Crystals of space group C2 and their Poisson's ratio, Debye temperature and maximum zone-centre phonon frequency without LO shift

This table gives Poisson's ratio, Debye temperature and maximum zone-centre phonon frequency without LO shift for 15 crystals of space group C2. The values are not measured. They were calculated with PET-OMat-S, using UPET 0.3.1. Some of these crystals exist only on paper. Calculations like these do not show which of them can be made.

```
crystal       Poisson's ratio  elastic Debye temperature (K)  max. phonon at Γ, no LO shift (cm⁻¹)
HfSiGe2O8             −0.0951                            277                                  1025
HfV2O6                 0.1425                            187                                   948
ZrTiSi3Ge              0.2100                            537                                   377
Ti3NbSi4Ge4            0.2107                            538                                   384
Ta3Si5Ge               0.2138                            487                                   395
Si11Sn                 0.2220                            530                                   496
Ta3SiGe5               0.2432                            392                                   343
Cu2B2Te3S              0.2619                            331                                   568
Zn2Pb2As3P             0.2853                            221                                   304
ScAlCdTe2S2            0.2965                            184                                   402
Zn4Hg2Te4SeS           0.3053                            192                                   239
Pd5Pt3W4               0.3183                            327                                   213
In2Cu2SeS3             0.3279                            261                                   292
Cd4Bi6ICl              0.3481                             86                                   171
Al3Cu2Ag               0.3684                            302                                   339
```

Al3Cu2Ag has the highest Poisson's ratio, 0.3684. HfSiGe2O8 has the lowest, -0.0951. The Poisson's ratio and the maximum zone-centre phonon frequency without LO shift tend to move in opposite directions: a higher Poisson's ratio usually goes with a lower maximum zone-centre phonon frequency without LO shift. Cu2B2Te3S and ZrTiSi3Ge do not follow this tendency. Cu2B2Te3S has the higher Poisson's ratio (0.2619 against 0.2100), but its maximum zone-centre phonon frequency without LO shift is higher (568 cm⁻¹ against 377 cm⁻¹). Split the table in two groups. The 5 crystals that contain germanium have a mean Poisson's ratio of 0.1565, and all others have a mean of 0.2876.